Listed below are 6 crystals of space group P6_3cm together with their band gap, Debye temperature and lattice parameter c, as calculated with r2SCAN using the unnamed plane-wave code.

| crystal | band gap (eV) | elastic Debye temperature (K) | c (Å) |
|---|---|---|---|
| Li8SnO6 | 3.02 | 602.0 | 10.754 |
| LuGaO3 | 3.35 | 474.4 | 11.614 |
| YGaO3 | 3.67 | 546.0 | 11.623 |
| ScGaO3 | 3.93 | 646.4 | 11.507 |
| Li8GeO6 | 4.39 | 721.7 | 10.669 |
| Li8TiO6 | 4.63 | 741.3 | 10.720 |

The Debye temperature ranges from 474.4 K for LuGaO3 to 741.3 K for Li8TiO6. A crystal with a higher Debye temperature usually also has a larger band gap, with some exceptions.

The comparison of Li8SnO6 with LuGaO3 departs from the trend: the Debye temperature is 602.0 K for Li8SnO6 and 474.4 K for LuGaO3, but the band gap is 3.02 eV and 3.35 eV, so Li8SnO6 has the smaller value. Splitting the table by whether the crystals contain gallium gives a mean Debye temperature of 555.6 K for those 3 and 688.3 K for the rest.